Values of band gap, electron affinity and ionisation energy in single layers

For 17 single layers, we calculated the band gap, electron affinity and ionisation energy with HSE06, using VASP. The results are collected in the table below. We used structures that had previously been relaxed with PBE.

```
crystal	band gap (eV)	electron affinity (eV)	ionisation energy (eV)
BaSn2PbF8	5.41	1.4	6.8
Sr3CaCd4Br16	4.45	3.8	8.2
LiAlBr4	4.37	3.3	7.7
Pb3BrCl5	3.98	4.0	8.0
MgCdI4	3.30	3.8	7.1
SrGeO2	2.93	1.0	3.9
GeC	2.84	2.5	5.3
InI	2.79	2.5	5.3
Sc4Se3S3	2.49	4.6	7.1
NiI2	2.44	4.0	6.4
GaIn3Te2SeS	2.03	4.1	6.2
TiBrN	1.55	5.4	7.0
VReSe4	1.49	4.0	5.5
As	1.37	3.6	5.0
ZnBi2Te4	1.03	4.3	5.4
Bi2Sb2Te3SeS2	1.00	4.7	5.7
Zr3SnS8	0.89	6.3	7.2
```

Crystals with a larger electron affinity tend to have a smaller band gap, though not necessarily without exceptions. One departure concerns Sc4Se3S3 and As. With 4.6 eV, Sc4Se3S3 has a larger electron affinity than As with 3.6 eV, but its band gap is larger: 2.49 eV compared with 1.37 eV. The electron affinity is largest for Zr3SnS8 (6.3 eV) and smallest for SrGeO2 (1.0 eV). Splitting the table, we find a mean electron affinity of 4.9 eV for the 4 crystals that contain sulfur and of 3.4 eV for all others.